Band gap and effective electron mass of crystals that contain indium

For 9 crystals that contain indium, the table gives the band gap and effective electron mass. These values come from calculations with PBEsol, carried out in SIESTA. Before these calculations, the structures had been relaxed with a different method, r2SCAN.

| crystal | band gap (eV) | electron mass (mₑ) |
|---|---|---|
| ScIn3O6 (Pc) | 1.819 | 0.25 |
| NaInSnO4 (Pmc2_1) | 1.598 | 0.23 |
| AlGa3InN5 (Cm) | 0.790 | 0.26 |
| Sc3InN4 (C2/c) | 0.947 | 0.39 |
| Sc4In3N7 (C2/m) | 0.852 | 0.49 |
| LuInN2 (I4_1/amd) | 1.024 | 0.13 |
| Sc2GaIn3N6 (Cm) | 1.338 | 0.28 |
| ScAlGaIn3N6 (Cm) | 1.083 | 0.18 |
| AlGaIn4N6 (Cm) | 0.704 | 0.09 |

Of all the crystals listed, Sc4In3N7 has the largest effective electron mass (0.49 mₑ) and AlGaIn4N6 the smallest (0.09 mₑ). If we set the effective electron mass against the band gap, no clear pattern emerges for these crystals. If we separate out the 5 crystals that contain scandium, their mean effective electron mass is 0.32 mₑ, against 0.18 mₑ for the rest.

These results say nothing about whether every crystal here can be made, and some of them exist only on paper.